Point defects in crystals that contain gallium: maximum shift of a host atom and outward shift of the neighbours

This entry gives maximum shift of a host atom and outward shift of the neighbours for 17 point defects in crystals that contain gallium. The values come from PBEsol calculations in VASP.

```
crystal      crystal structure                                                       defect  max. shift of a host atom (Å)  mean outward shift of neighbours (Å)
Al5Ga3As5N3                 Cm          Ga vacancy (next to 2 As and 2 N), cell of 31 atoms                          1.004                                -0.120
AlGaIn2N4                  I-4                                 Ga vacancy, cell of 31 atoms                          0.237                                 0.237
Ga3In3As5P                Pmm2                   As vacancy (site 1 of 3), cell of 23 atoms                          0.701                                -0.227
Al5GaN6                   P3m1                   Al vacancy (site 4 of 5), cell of 47 atoms                          0.242                                 0.209
AlGaIn2P4                 P3m1            Al-on-In antisite (site 1 of 2), cell of 32 atoms                          0.144                                -0.126
Ga4SbAsP2                  I-4             Sb-on-P antisite (site 2 of 2), cell of 32 atoms                          0.193                                 0.190
Ga2RhRu                Heusler                                 Ru vacancy, cell of 31 atoms                          0.033                                -0.033
Al2GaAs2P                 P3m1   As-on-Al antisite (next to 3 As and 1 P), cell of 24 atoms                          0.125                                 0.108
ScGa2InO6                   R3                   Ga vacancy (site 1 of 2), cell of 39 atoms                          0.261                                 0.213
AlGaB2N4                  Amm2                    N vacancy (next to 2 B), cell of 31 atoms                          0.281                                 0.245
GaAlSb2                   P3m1  Ga-on-Sb antisite (next to 3 Al and 1 Ga), cell of 36 atoms                          0.209                                -0.159
Al2GaInN4                P-42m                          In-on-Al antisite, cell of 32 atoms                          0.209                                 0.209
Ga6SbAs5                    Cm                   Ga vacancy (site 6 of 6), cell of 23 atoms                          0.501                                -0.285
Ga3SbP2                  I-4m2                           Ga-on-P antisite, cell of 30 atoms                          0.145                                 0.046
AlGa2P3                   Imm2                           P-on-Al antisite, cell of 30 atoms                          0.057                                 0.039
Al2GaIn2As5                R3m           Al-on-As antisite (next to 4 In), cell of 30 atoms                          0.166                                 0.004
GaCuS2                    R-3m                                 Cu vacancy, cell of 27 atoms                          0.086                                 0.083
```

The maximum shift of a host atom of the Ga vacancy in Al5Ga3As5N3 is 1.004 Å, the largest here. The maximum shift of a host atom of the Ru vacancy in Ga2RhRu is 0.033 Å, the smallest here. In this table, outward shift of the neighbours and maximum shift of a host atom show no clear relation. Mean maximum shift of a host atom: 0.448 Å for the 6 crystals that contain arsenic, 0.173 Å for the rest.